# Work function and density of states near the Fermi level for a set of films that contain titanium

The following 16 films that contain titanium are listed with their work function and density of states near the Fermi level, as calculated with LDA in the program GPAW. The crystal structures had been relaxed with PBEsol before these calculations.

| crystal | crystal structure | film | work function (eV) | DOS within 0.2 eV of the Fermi level (states/eV per atom) |
|---|---|---|---|---|
| HfTi4N5(001) | Immm | 22.7 Å | 3.4 | 0.43 |
| Ti3MoCN(010) | Imm2 | 6.3 Å | 3.8 | 0.67 |
| TiB(001) | Pnma | 6.8 Å | 3.9 | 0.83 |
| TiAg(100) | P4/nmm | 10.1 Å | 4.0 | 0.79 |
| TiTa2W3(100) | – | 10 Å, Ti at the surface | 4.0 | 1.23 |
| Ti2Mo5(100) | C2/m | 9.8 Å | 4.0 | 0.94 |
| TiC(10-10) | P6_3/mmc | 12.4 Å | 4.0 | 0.14 |
| TiVCN(11-20) | R3m | 8.8 Å | 4.1 | 0.42 |
| TiSi(100) | – | 7 Å, Ti at the surface | 4.1 | 0.71 |
| HfTiSi2(010) | Pmc2_1 | 10.2 Å | 4.2 | 0.70 |
| TiMo6(100) | C2/m | 8.9 Å | 4.3 | 0.73 |
| TiTaAl4(010) | Amm2 | 3.9 Å | 4.4 | 0.72 |
| TiVSiGe(100) | – | 7 Å, V at the surface | 4.6 | 0.85 |
| TiSiGe(010) | C2/c | 8.4 Å | 4.7 | 0.58 |
| Ti2WO5(001) | – | 10 Å, W at the surface | 4.8 | 0.49 |
| TiMo(010) | Cmmm | 13.9 Å | 4.9 | 1.18 |

Of the crystals in the table, TiTa2W3(100) has the highest density of states near the Fermi level at 1.23 states/eV per atom, and TiC(10-10) has the lowest, at 0.14 states/eV per atom. Knowing the work function of a crystal in this table says little about its density of states near the Fermi level.